## Calculated mean nearest-neighbour distance and density of crystals of four elements

Here we collect 11 crystals of four elements together with their mean nearest-neighbour distance and density. Every value was calculated with r2SCAN, using GPAW.

| crystal | structure | mean nearest-neighbour distance (Å) | density (g/cm³) |
|---|---|---|---|
| Zr2HfTiSi4 | Pmm2 | 2.67 | 6.262 |
| Y3InP3N | P4/mmm | 2.73 | 4.873 |
| ZnCd3TeS3 | R3m | 2.47 | 5.022 |
| RbK2BiCl6 | Fm-3m | 3.00 | 2.567 |
| In2CdSnO6 | P-6m2 | 2.07 | 6.734 |
| W3MoSi6Ge2 | C2/m | 2.61 | 9.598 |
| Al3In3Sb2N4 | P3m1 | 2.23 | 5.521 |
| HfTiTa2Si8 | Pm | 2.52 | 7.459 |
| AlPd6BBi | P-6 | 2.42 | 10.819 |
| HfTiV4H8 | I-4 | 1.82 | 6.627 |
| Sc2AlBN4 | Pm | 1.80 | 3.816 |

We find no clear connection between the mean nearest-neighbour distance and the density of these crystals. The mean nearest-neighbour distance is largest for RbK2BiCl6, at 3.00 Å, and smallest for Sc2AlBN4, at 1.80 Å.